### Crystals of space group P3m1 that contain nitrogen and their mean nearest-neighbour distance and density

Table entries give the mean nearest-neighbour distance and density for 17 crystals of space group P3m1 that contain nitrogen. These values come from PBE+D3(BJ) calculations carried out in VASP 6.6.1. The mean atomic mass is determined by the formula and does not depend on the calculations.

\begin{tabular}{lrrr}
\hline
crystal & mean nearest-neighbour distance (Å) & density (g/cm³) & mean atomic mass (u) \\
\hline
MgSiN2 & 1.7820 & 3.1 & 20.10 \\
AlGa2N3 & 1.9183 & 5.5 & 34.74 \\
Ga2PN & 2.1506 & 5.2 & 46.11 \\
InB5P2N4 & 1.7494 & 3.5 & 23.90 \\
ZrPbN2 & 2.1332 & 6.9 & 81.61 \\
TaNF & 2.0943 & 8.6 & 71.32 \\
Ga3B3PN5 & 1.7369 & 4.9 & 28.55 \\
B5Sb3N8 & 1.7834 & 4.7 & 33.21 \\
SiGeN2 & 1.8239 & 4.1 & 32.18 \\
Al3In3As2N4 & 2.1606 & 5.6 & 52.61 \\
YGa2B3N6 & 1.7750 & 4.4 & 28.74 \\
TiPbN2 & 2.0146 & 6.9 & 70.77 \\
Ga2InAs2N & 2.2667 & 5.6 & 69.69 \\
Al5InAs3N3 & 2.0914 & 4.4 & 43.04 \\
HfPbN2 & 2.1167 & 8.9 & 103.43 \\
YB3As2N6 & 1.7794 & 4.2 & 29.60 \\
Zn2NCl & 2.0546 & 4.5 & 45.05 \\
\hline
\end{tabular}

The mean atomic mass and the density tend to increase together. The tendency does not hold for Al5InAs3N3 and Ga3B3PN5: Al5InAs3N3 has the higher mean atomic mass, 43.04 u against 28.55 u, but a lower density, 4.4 g/cm³ against 4.9 g/cm³. The density of Al5InAs3N3 is lower than that of Ga3B3PN5 despite its heavier atoms. The explanation lies in the volume per atom. For Al5InAs3N3 it is 16.3 Å³, and for Ga3B3PN5 it is 9.7 Å³. Density is the mean atomic mass divided by this volume, so the larger volume of Al5InAs3N3 accounts for the difference. Averaged over the 3 crystals that contain lead, the density is 7.6 g/cm³. The remaining crystals average 4.9 g/cm³. The density ranges from 3.1 g/cm³ for MgSiN2 to 8.9 g/cm³ for HfPbN2.

Not all of these crystals are necessarily possible to make. Calculations of this kind cannot show this, and some crystals exist only on paper.